The table lists the formation energy and band gap of 9 crystals that contain zinc, calculated with PBE in CP2K.

| crystal | formation energy (eV/atom) | band gap (eV) |
|---|---|---|
| Zn3Ga2Pt3 (Pm) | −0.4330 | 0.00 |
| Zn3Cd3Te2C2 (Cmm2) | 0.4295 | 0.00 |
| Nb3Zn4W3 (Amm2) | 0.1993 | 0.00 |
| ZnSnAs2 (I-42d) | −0.1741 | 0.00 |
| Ba4Zn2BiSb3 (Cm) | −0.8642 | 0.18 |
| Zn2BrN (P3m1) | −0.2054 | 0.19 |
| MgZnSiSe4 (C2/m) | −0.4991 | 0.24 |
| MgZnCd2Te4 (Cm) | −0.5524 | 1.02 |
| Sr2ZnS3 (Pnma) | −1.7008 | 2.38 |

Across the table, the band gap largely falls as the formation energy rises. The trend does not hold for MgZnSiSe4 compared with Ba4Zn2BiSb3. With a formation energy of −0.4991 eV/atom against −0.8642 eV/atom, MgZnSiSe4 still has the larger band gap, 0.24 eV against 0.18 eV.